## Density, density of states near the Fermi level and formation energy for a set of crystals that contain carbon

Using PBEsol in VASP, we obtained the density, density of states near the Fermi level and formation energy of 14 crystals that contain carbon. The table shows them.

```
crystal      structure  density (g/cm³)  DOS within 0.2 eV of the Fermi level (states/eV per atom)  formation energy (eV/atom)
Hf2CrCN2        I4/mmm            11.52                                                       0.34                      −1.219
HfNbW2C4          Pmm2            12.84                                                       0.62                      −0.156
W2GeC             R-3m            14.11                                                       0.66                       0.118
Zr2Ta3Si2C3        R3m             9.69                                                       0.51                      −0.626
Nb4C3             R-3m             7.91                                                       0.39                      −0.631
Ru2MoCN2          P3m1             9.39                                                       0.38                       0.297
Ti2VCN2           P3m1             5.64                                                       0.44                      −1.433
Pb3C5             P3m1             9.47                                                       0.31                       1.439
Ti4CN3            Cmmm             5.39                                                       0.36                      −1.720
GeSn5C4           Imm2             6.62                                                       0.09                       0.730
Mn6GeSnC2       P4/mmm             8.29                                                       0.72                      −0.137
MgSc6CdC2        Fm-3m             3.81                                                       1.37                      −0.409
TaVC2         I4_1/amd            10.63                                                       0.49                      −0.548
SnC            WC type             7.61                                                       0.46                       1.552
```

The highest formation energy in the table belongs to SnC (1.552 eV/atom). The lowest formation energy belongs to Ti4CN3 (−1.720 eV/atom). Density and formation energy vary without a clear pattern across the table.